# Crystals that contain selenium compared by densities of states near the Fermi level

Below are densities of states near the Fermi level of 12 crystals that contain selenium. None of the values is measured. They were computed in VASP with LDA. Structure relaxation used a different method: PBE+D3(BJ). The formula determines the mean atomic mass. No calculation was involved.

```
crystal     structure  mean atomic mass (u)  DOS within 0.2 eV of the Fermi level (states/eV per atom)
ZrSnSe2S2          Pm                 72.00                                                      0.197
TaSn2Se2S4      P-3m1                 78.28                                                      0.257
GaSbTeSe2        C2/m                 95.41                                                      0.324
ReMoSe3S         P3m1                 91.86                                                      0.460
ReMoSe4         P-6m2                 99.67                                                      0.550
NbMoSe4            Cm                 84.12                                                      0.555
VAlTe2Se2          Pm                 81.84                                                      0.594
NbPtSe2S2        P2/m                 85.01                                                      0.647
VBiSe4          P-6m2                 95.97                                                      0.700
BiSe        rock salt                143.98                                                      0.715
VSeS           P6_3mc                 53.99                                                      0.786
TaNbSe2S2       P-6m2                 82.65                                                      0.868
```

There is no clear pattern between the density of states near the Fermi level and the mean atomic mass in this data.